Below are 6 crystals that contain germanium with their band gap, shear modulus and elastic constant C11, each calculated with GFN1-xTB using tblite.

<table>
<tr><th>crystal</th><th>band gap (eV)</th><th>shear modulus (GPa)</th><th>C11 (GPa)</th></tr>
<tr><td>NbSi3Ge3C (R3m)</td><td>0.0</td><td>15</td><td>45.06</td></tr>
<tr><td>Si4Ge7Sn (P3m1)</td><td>0.0</td><td>26</td><td>103.19</td></tr>
<tr><td>SiGe11 (P3m1)</td><td>0.0</td><td>34</td><td>120.91</td></tr>
<tr><td>Si3Ge5 (P-43m)</td><td>0.2</td><td>37</td><td>110.90</td></tr>
<tr><td>ZrSi4GeN8 (I-4)</td><td>2.1</td><td>52</td><td>231.40</td></tr>
<tr><td>HfSi4GeN8 (R3m)</td><td>1.8</td><td>140</td><td>403.77</td></tr>
</table>

The table shows a tendency for the shear modulus to be higher when the band gap is larger. Compared with HfSi4GeN8, ZrSi4GeN8 has a larger band gap (2.1 eV against 1.8 eV) and still a shear modulus that is lower (52 GPa against 140 GPa).